I calculated the net spin moment per atom, degree of spin polarisation near the Fermi level and density of states near the Fermi level of 7 crystals of three elements with WC. The program used was FLEUR. The results are collected in the table. A relaxation with PBEsol was done first. The calculations here use the resulting structures. The mean atomic mass column was not calculated. It comes from the formula of each crystal.

```
crystal            net moment per atom (μB)  degree of spin polarisation (%)  mean atomic mass (u)  DOS within 0.2 eV of the Fermi level (states/eV per atom)
MnCrB8 (P2/m)                           0.1                               33                 19.34                                                      0.208
Mn3Ge2Sn (P6/mmm)                       0.9                               14                 71.46                                                      0.484
MnCr3Se4 (P2/m)                         1.8                               19                 65.85                                                      0.615
Co2RhIr (P2/m)                          1.1                               40                103.25                                                      1.481
CrFeB2 (Pmc2_1)                         0.5                               11                 32.37                                                      0.735
CoPdB (Fmmm)                            0.3                               45                 58.72                                                      0.852
Mn3Co3Sn2 (P-4m2)                       1.5                               51                 72.38                                                      1.132
```

MnCr3Se4 has a net spin moment per atom of 1.8 μB. This is the largest net spin moment per atom in the table. MnCrB8 has the smallest net spin moment per atom, at 0.1 μB. The net spin moment per atom and the mean atomic mass seem to rise together. There may be exceptions to this.

The trend does not hold for MnCr3Se4 and Co2RhIr. MnCr3Se4 has a net spin moment per atom of 1.8 μB, while Co2RhIr has 1.1 μB. However, MnCr3Se4 has a mean atomic mass of 65.85 u, which is lower than the 103.25 u of Co2RhIr. The mean net spin moment per atom differs between two groups. It is 0.3 μB for the 3 crystals that contain boron. It is 1.3 μB for the others.